# Calculated band gaps of crystals that contain fluorine

These are calculated values, not measured ones: band gaps for 9 crystals that contain fluorine, computed with LDA (VWN) using FLEUR MaX-R8.1. The crystal structures were relaxed with PBEsol beforehand, and these calculations use those geometries. The mean atomic mass is not a calculated result. It follows directly from the chemical formula.

```
crystal,mean atomic mass (u),band gap (eV)
AlF3 (R-3c),21,7.5
LiF (wurtzite),13,7.4
Cs2SiF6 (Fm-3m),45,7.0
MgF2 (rutile),21,6.8
NaF (rock salt),21,6.0
SrCdF4 (P4/mmm),46,3.8
NaTl2RhF6 (Fm-3m),65,1.6
MgAuF3 (cubic perovskite),56,0.0
AuF (rock salt),108,0.0
```

There is a tendency for the band gap to be smaller where the mean atomic mass is higher. The trend breaks for Cs2SiF6 and NaF. Although Cs2SiF6 has the higher mean atomic mass of the two (45 u and 21 u), its band gap is larger, at 7.0 eV against 6.0 eV.